Here you find 12 films that contain oxygen. For each of them, the ionisation energy, band gap and electron affinity were calculated with HSEsol in the unnamed plane-wave code, and the table shows the results. For the structure relaxation, PBEsol was used, which is not the method behind the values shown here.

| crystal | crystal structure | film | ionisation energy (eV) | band gap (eV) | electron affinity (eV) |
|---|---|---|---|---|---|
| MgO(001) | rock salt | 12.6 Å | 6.21 | 5.084 | 1.13 |
| Mg3ZnO4(110) | P4/mmm | 4.2 Å | 5.84 | 3.858 | 1.99 |
| BaSrZn2S2O2(010) | Amm2 | 7.7 Å | 5.33 | 3.183 | 2.15 |
| GdNbO4(001) | I4_1/a | 11.0 Å | 8.25 | 5.217 | 3.03 |
| MgZn3O4(11-20) | R3m | 4.8 Å | 6.73 | 3.396 | 3.34 |
| BaScIO2(100) | Cmcm | 6.0 Å | 6.99 | 3.356 | 3.64 |
| SiGeN2O(100) | P2_1 | 4.8 Å | 7.84 | 4.163 | 3.67 |
| InAgO2(11-20) | R-3m | 8.2 Å | 5.78 | 1.656 | 4.13 |
| TiO2(001) | – | 7 Å, O at the surface | 7.21 | 2.940 | 4.27 |
| SnSiO4(100) | I-4 | 5.3 Å | 8.98 | 4.257 | 4.72 |
| HgSO4(100) | Pmn2_1 | 13.1 Å | 8.70 | 3.138 | 5.56 |
| WTeO6(10-10) | R-3 | 7.3 Å | 9.09 | 2.437 | 6.65 |

If you compare the electron affinity and the ionisation energy column, you will see that a larger electron affinity mostly goes with a higher ionisation energy. One exception is InAgO2(11-20), whose electron affinity of 4.13 eV is larger than the 3.03 eV of GdNbO4(001), whilst its ionisation energy, 5.78 eV, is lower than 8.25 eV. Of all crystals in the table, WTeO6(10-10) has the largest electron affinity (6.65 eV), and MgO(001) has the smallest electron affinity (1.13 eV).